Comparison of crystals that contain cobalt by calculated density and mean nearest-neighbour distance

The density and mean nearest-neighbour distance of 10 crystals that contain cobalt are listed in the table below. All values were calculated with MACE-MPA-0 in MACE.

| crystal | density (g/cm³) | mean nearest-neighbour distance (Å) |
|---|---|---|
| Li2TiCoO4 (C2/m) | 4.08 | 2.031 |
| CoNiSi4 (P4/mmm) | 4.84 | 2.326 |
| Co2NiSi6 (P-3m1) | 4.87 | 2.309 |
| CdCoO2 (R3m) | 5.85 | 2.048 |
| Li4In2CoAu (R3m) | 6.53 | 2.696 |
| HfCo6Ge6 (P6/mmm) | 9.28 | 2.442 |
| CoAg (Pmmn) | 9.45 | 2.675 |
| Ta2Co9Mo (R3m) | 11.43 | 2.494 |
| CoPd2Pt (Cm) | 13.30 | 2.675 |
| Nb2Co3Ir3 (P-4m2) | 14.11 | 2.670 |

The mean nearest-neighbour distance is largest for Li4In2CoAu (2.696 Å) and smallest for Li2TiCoO4 (2.031 Å). A broad positive relation between mean nearest-neighbour distance and density is seen: the crystals with a larger mean nearest-neighbour distance mostly show a higher density.

Counter to the trend, Li4In2CoAu shows a density of 6.53 g/cm³, which is lower than the 11.43 g/cm³ found for Ta2Co9Mo, even though Li4In2CoAu has the larger mean nearest-neighbour distance (2.696 Å against 2.494 Å). In the comparison of CoNiSi4 with CdCoO2, a similar deviation is observed. The larger mean nearest-neighbour distance is found for CoNiSi4, with 2.326 Å against 2.048 Å, while the density of CoNiSi4, 4.84 g/cm³, is lower than the 5.85 g/cm³ calculated for CdCoO2.